### Work function and density of states near the Fermi level of films that contain magnesium

The table lists work function and density of states near the Fermi level for 6 films that contain magnesium, calculated with LDA in CP2K. Before these calculations, the structures were relaxed with r2SCAN.

| crystal | crystal structure | film | work function (eV) | DOS within 0.2 eV of the Fermi level (states/eV per atom) |
|---|---|---|---|---|
| MgSc2Ga2(100) | P4/mbm | 3.6 Å | 3.6 | 1.2 |
| MgSc2N(10-10) | P6_3/mmc | 13.9 Å | 3.2 | 0.9 |
| MgGa3Ni4(10-10) | R-3m | 5.9 Å | 4.3 | 0.6 |
| MgAg3(111) | Cu3Au type | 7.1 Å | 4.6 | 0.5 |
| MgZn2(001) | C2/c | 12.1 Å | 3.9 | 0.3 |
| MgAlB4(100) | Immm | 9.1 Å | 4.9 | 0.2 |

Crystals with a higher density of states near the Fermi level mostly have a smaller work function. The tendency does not hold for MgSc2Ga2(100) and MgSc2N(10-10). The density of states near the Fermi level of MgSc2Ga2(100) is higher, at 1.2 states/eV per atom against 0.9 states/eV per atom, but its work function is larger: 3.6 eV against 3.2 eV. For the density of states near the Fermi level, the two ends of the table are MgAlB4(100) at 0.2 states/eV per atom and MgSc2Ga2(100) at 1.2 states/eV per atom.